We consider 8 crystals of space group P-6m2. Their maximum zone-centre phonon frequency without LO shift, elastic constant C12 and elastic constant C11 were computed in CP2K 2026.2 at the rev-vdW-DF2 level and are listed below.

```
crystal   max. phonon at Γ, no LO shift (cm⁻¹)  C12 (GPa)  C11 (GPa)
TaMoS4                                  445.91       66.0        215
Ba3Te2Se                                141.46       22.7         51
Ca3Te2Se                                258.03       26.2         75
WSeS                                    419.88       46.1        218
TaMoSe4                                 331.21       51.9        163
HfMoS4                                  424.59       70.8        180
MoSnS4                                  408.68       53.4        171
TaCdSe2                                 272.31       27.4        115
```

Crystals with a higher elastic constant C11 tend to have a higher maximum zone-centre phonon frequency without LO shift as well. The rule is not strict. Compare WSeS and TaMoS4. The elastic constant C11 of WSeS is higher, at 218 GPa against 215 GPa. Yet its maximum zone-centre phonon frequency without LO shift is lower: 419.88 cm⁻¹ against 445.91 cm⁻¹. Among these crystals, the maximum zone-centre phonon frequency without LO shift of TaMoS4 is highest, namely 445.91 cm⁻¹. That of Ba3Te2Se is lowest, namely 141.46 cm⁻¹. The 4 crystals that contain sulfur have a mean maximum zone-centre phonon frequency without LO shift of 424.76 cm⁻¹. For the others, the mean is 250.75 cm⁻¹.